Crystals that contain scandium and their volume per atom and density

I ran PBE calculations in VASP for 9 crystals that contain scandium. The table gives their volume per atom and density. The mean atomic mass is not a result of the calculations. It follows from the formula.

| crystal | structure | volume per atom (Å³) | density (g/cm³) | mean atomic mass (u) |
|---|---|---|---|---|
| ScTl2PtN3 | P3m1 | 15.75 | 10.4 | 99 |
| ScHf2O2 | P4mm | 17.18 | 8.4 | 87 |
| Sc3AuB | P6_3/mmc | 18.58 | 6.1 | 69 |
| Sc2SbP3 | R-3m | 20.27 | 4.2 | 51 |
| ScAlN2 | P4/nmm | 10.23 | 4.1 | 25 |
| ScGa5S | Cmmm | 26.97 | 3.7 | 61 |
| ScS | NiAs type | 18.15 | 3.5 | 39 |
| LaSc2F | P6/mmm | 30.01 | 3.4 | 62 |
| ScSiP | I4/mmm | 17.69 | 3.3 | 35 |

Crystals with a higher density mostly have a higher mean atomic mass as well. It is a tendency, not a strict rule. ScAlN2 is one case that doesn't fit. Its density of 4.1 g/cm³ is higher than the 3.4 g/cm³ of LaSc2F. Its mean atomic mass of 25 u is lower than the 62 u of LaSc2F. Why is LaSc2F less dense than ScAlN2, although its atoms are heavier? The volume per atom explains it fully. For LaSc2F it is 30.01 Å³, and for ScAlN2 it is 10.23 Å³. Density is mean atomic mass over volume per atom, so the larger volume more than offsets the larger mass. ScTl2PtN3 comes out with the highest density, 10.4 g/cm³. At the other end is ScSiP, with 3.3 g/cm³. Keep in mind that PBE usually overestimates volumes slightly. That makes the densities slightly too low.